**Calculated mean nearest-neighbour distance, elastic constant C44 and density of crystals of space group R-3m that contain nitrogen**

For this report, the mean nearest-neighbour distance, elastic constant C44 and density of 8 crystals of space group R-3m that contain nitrogen were calculated with PET-OMAD-S using UPET, and the results are collected in the following table.

| crystal | mean nearest-neighbour distance (Å) | C44 (GPa) | density (g/cm³) |
|---|---|---|---|
| SnN3 | 1.668 | 38.7 | 6.22 |
| GaAlN2 | 2.055 | 128.9 | 5.85 |
| Ti3V2N5 | 2.066 | 194.2 | 5.86 |
| Hf2AgN3 | 2.117 | 56.0 | 10.52 |
| RuWN2 | 2.143 | 106.5 | 13.39 |
| TaNbCN | 2.181 | 194.1 | 11.53 |
| YAlN2 | 2.197 | 97.3 | 5.32 |
| Pb2HN | 2.551 | 51.4 | 10.37 |

Of all the crystals in the table, Ti3V2N5 has the highest elastic constant C44 at 194.2 GPa, while SnN3 has the lowest elastic constant C44 at 38.7 GPa. For these crystals, the mean nearest-neighbour distance and the elastic constant C44 vary without any clear connection to each other. TaNbCN and YAlN2 have nearly the same mean nearest-neighbour distance (2.181 Å and 2.197 Å), but their elastic constant C44 differs clearly, being 194.1 GPa for TaNbCN and 97.3 GPa for YAlN2.